Crystals of three elements: elastic constant C13 and entropy at 298 K

This table covers 17 crystals of three elements. Its columns hold the elastic constant C13 and entropy at 298 K, which we obtain from PET-OMAD-S calculations in UPET 0.3.1.

| crystal | structure | C13 (GPa) | entropy at 298 K (J/(K·mol of atoms)) |
|---|---|---|---|
| NaSbO3 | R-3 | 26 | 20.14 |
| TaCu2Ir | P4/mmm | 160 | 36.49 |
| GaBSb2 | P-4m2 | 51 | 30.54 |
| LiTaO3 | R3c | 83 | 18.46 |
| MgCd2Se3 | P3m1 | 36 | 40.53 |
| CdZnS2 | R3m | 45 | 32.78 |
| In3AsP2 | P3m1 | 35 | 34.58 |
| AlGa3Sb4 | P-4m2 | 36 | 37.64 |
| In3As2P | I-4m2 | 45 | 36.96 |
| BiPO4 | I4_1/a | 101 | 19.60 |
| HgAl2Se4 | I-4 | 30 | 36.75 |
| Ba2AsCl | R-3m | 17 | 46.98 |
| MgCO3 | R-3c | 51 | 13.05 |
| Cd2TeS | R3m | 32 | 42.44 |
| HfNbC2 | P4/mmm | 96 | 18.96 |
| LuAsO4 | I4_1/amd | 76 | 22.17 |
| K4ZnAs2 | R-3m | 7 | 46.05 |

We find the highest elastic constant C13 for TaCu2Ir, at 160 GPa, and the lowest elastic constant C13 for K4ZnAs2, at 7 GPa. Crystals with a higher elastic constant C13 mostly have a lower entropy at 298 K. Compare In3As2P and NaSbO3. The elastic constant C13 of In3As2P is higher, 45 GPa against 26 GPa, but its entropy at 298 K is higher: 36.96 J/(K·mol of atoms) against 20.14 J/(K·mol of atoms).